Using LAMMPS and EAM, we calculated the density, bulk modulus and Young's modulus of 20 crystals that contain molybdenum, and the table that follows lists them for each crystal.

```
crystal     structure  density (g/cm³)  bulk modulus (GPa)  Young's modulus (GPa)
TaW12Mo           P-1           18.431               295.0                 380.00
WMo3              P-1           12.430               291.9                 344.24
WMo3             Pmma           12.432               282.9                 342.29
TaW2Mo3            Pm           14.415               270.6                 320.80
TaW2Mo           C2/c           16.452               265.7                 319.06
TaWMo10        I4/mmm           11.577               264.7                 314.35
TaW14Mo         I-42m           17.707               264.2                 335.52
TaWMo3             Cm           13.468               263.3                 305.74
Ta2W3Mo          Cmm2           16.977               258.6                 295.39
TaMo6            Fmmm           11.287               253.6                 297.59
TiMo3           Pm-3n            8.523               227.1                 284.72
TiTaMo4          Amm2           10.454               217.9                 253.93
TaMo        CsCl type           13.747               217.6                 229.56
Fe3Mo           Fm-3m            8.783               207.7                 231.24
Fe5Mo3          Im-3m            8.970               202.4                 233.45
Au6Pt6WMo3       I4mm           17.730               173.2                  85.83
Pd5Mo           P-62m           11.321               163.8                 105.27
Au5Mo           P-3m1           17.308               155.1                  72.16
CoNi2Mo         F-43m            9.023               154.3                  99.46
Ag2Mo            Immm            9.968               118.8                  91.91
```

The bulk modulus ranges from 118.8 GPa for Ag2Mo up to 295.0 GPa for TaW12Mo. On the whole, the Young's modulus rises along with the bulk modulus: where the bulk modulus is higher, the Young's modulus is usually higher too. You can see an exception in TaW2Mo and TaW14Mo: TaW2Mo has the higher bulk modulus of the two, 265.7 GPa compared with 264.2 GPa, and still its Young's modulus (319.06 GPa) is lower than that of TaW14Mo (335.52 GPa). Compare also TaMo with Fe5Mo3. Although TaMo has the higher bulk modulus, 217.6 GPa as opposed to 202.4 GPa, the Young's modulus of TaMo is lower: 229.56 GPa against 233.45 GPa for Fe5Mo3. For the 10 crystals in the table that contain tungsten, the bulk modulus averages 263.0 GPa. The other crystals have a mean bulk modulus of 191.8 GPa.